Data brief: minimum direct gaps of crystals that contain arsenic

The table lists the minimum direct gaps of 7 crystals that contain arsenic, calculated with r2SCAN+D3(BJ) in VASP 6.6.1. The calculations used structures relaxed beforehand with r2SCAN. Mean atomic masses were taken from the chemical formulas, not from the calculations.

| crystal | mean atomic mass (u) | minimum direct gap (eV) |
|---|---|---|
| B2SbAs (Pm) | 54.58 | 0.94 |
| Ga6SbAs2P3 (Cm) | 65.24 | 0.77 |
| GaInAsP (Cm) | 72.61 | 0.54 |
| Al2GaSb2As (Imm2) | 73.69 | 0.92 |
| In6As5P (Cm) | 91.21 | 0.22 |
| GaIn2SbAs2 (Imm2) | 95.16 | 0.16 |
| AlIn2Sb2As (Imm2) | 95.84 | 0.42 |

The minimum direct gap was largest for B2SbAs, with 0.94 eV, and smallest for GaIn2SbAs2, with 0.16 eV. Where the mean atomic mass was higher, the minimum direct gap was usually smaller.

An exception appeared between Al2GaSb2As and Ga6SbAs2P3. The mean atomic mass was 73.69 u for Al2GaSb2As and 65.24 u for Ga6SbAs2P3, but the minimum direct gap was 0.92 eV and 0.77 eV, so the minimum direct gap of Al2GaSb2As was larger. The mean atomic mass hardly differed between GaInAsP (72.61 u) and Al2GaSb2As (73.69 u), while the minimum direct gap did: 0.54 eV against 0.92 eV. The 4 crystals that contain indium had a mean minimum direct gap of 0.34 eV. The others had a mean of 0.88 eV.